The following values of surface energy and net spin moment per atom were obtained by calculation for 10 films that contain iron. All calculations used PBEsol as implemented in GPAW 26.7.0.

| crystal | crystal structure | film | surface energy (J/m²) | net moment per atom (μB) |
|---|---|---|---|---|
| ZrFe2Si2(100) | I4/mmm | 7.6 Å | 2.9 | 0.22 |
| FeSi(001) | P2_13 | 6.6 Å | 2.5 | 0.33 |
| FeCo2WP2(100) | Pmn2_1 | 3.6 Å | 2.5 | 0.43 |
| Fe2SiGe(010) | Pmn2_1 | 16.5 Å | 2.3 | 0.76 |
| CrFeTe2(10-10) | P-3m1 | 13.9 Å | 0.8 | 1.00 |
| InFeCo2(110) | Heusler | 8.3 Å | 1.9 | 1.29 |
| Fe2As(100) | P4/nmm | 8.9 Å | 1.7 | 1.29 |
| FeNi(110) | P4/mmm | 5.1 Å | 2.7 | 1.76 |
| FeCo(100) | Cmmm | 7.0 Å | 2.9 | 2.23 |
| Fe3Co(010) | Cmmm | 5.9 Å | 2.8 | 2.37 |

A plot of the net spin moment per atom against the surface energy for these crystals would show no clear trend.